For this screening we calculated the work function and mean nearest-neighbour distance of 20 films that contain antimony using LDA as implemented in VASP, and the results are collected in the table.

\begin{tabular}{lrrrr}
\hline
crystal & crystal structure & film & work function (eV) & mean nearest-neighbour distance (Å) \\
\hline
RhSb3(110) & Im-3 & 3.3 Å & 4.717 & 2.48 \\
SnPbSb2(11-20) & R3m & 6.2 Å & 4.481 & 2.95 \\
TaNbSb2(100) & Imm2 & 7.3 Å & 4.649 & 2.74 \\
LaAuSb2(100) & P4/nmm & 6.6 Å & 4.187 & 2.91 \\
B3SbAs2(100) & Imm2 & 5.2 Å & 5.554 & 2.06 \\
Sn2Sb3As5(11-20) & – & 10 Å, Sn at the surface & 4.782 & 2.72 \\
InSb(010) & – & 9 Å, Sb at the surface & 4.589 & 2.95 \\
ScNbCo2Sb2(11-20) & R3m & 6.3 Å & 4.366 & 2.46 \\
GdY2Sb3(001) & – & 9 Å, Y at the surface & 4.191 & 3.01 \\
GaInSbAs(11-20) & R3m & 6.4 Å & 4.981 & 2.55 \\
MnNi2Sb(110) & Heusler & 8.3 Å & 4.693 & 2.46 \\
Bi2Sb3As5(11-20) & – & 10 Å, Bi at the surface & 4.433 & 2.68 \\
GaSb(110) & zinc blende & 6.5 Å & 4.877 & 2.62 \\
IrSbS(100) & Pmn2\_1 & 5.8 Å & 5.111 & 2.34 \\
NiSnSb2(11-20) & R3m & 8.3 Å & 4.673 & 2.54 \\
GdSb(001) & rock salt & 9.2 Å & 4.155 & 3.02 \\
In3Bi2Sb(010) & – & 9 Å, Bi at the surface & 4.527 & 3.02 \\
Li2TaSbN4(010) & C2/m & 7.7 Å & 5.208 & 2.03 \\
GdLu2Sb3(001) & – & 9 Å, Lu at the surface & 4.342 & 2.98 \\
LaPd2Sb2(100) & P4/nmm & 9.2 Å & 4.378 & 2.69 \\
\hline
\end{tabular}

ScNbCo2Sb2(11-20) and GdLu2Sb3(001) have nearly the same work function (4.366 eV and 4.342 eV), but their values of mean nearest-neighbour distance differ clearly: 2.46 Å against 2.98 Å. On the whole, the work function and the mean nearest-neighbour distance run against each other: where the work function is larger, the mean nearest-neighbour distance tends to be smaller. An exception to this trend shows up with Sn2Sb3As5(11-20) and ScNbCo2Sb2(11-20). Although Sn2Sb3As5(11-20) has the larger work function of the two (4.782 eV against 4.366 eV), its mean nearest-neighbour distance is larger, at 2.72 Å against 2.46 Å. The same happens with In3Bi2Sb(010) and LaAuSb2(100). Although In3Bi2Sb(010) has the larger work function of the two (4.527 eV versus 4.187 eV), its mean nearest-neighbour distance is larger, with 3.02 Å for In3Bi2Sb(010) against 2.91 Å for LaAuSb2(100).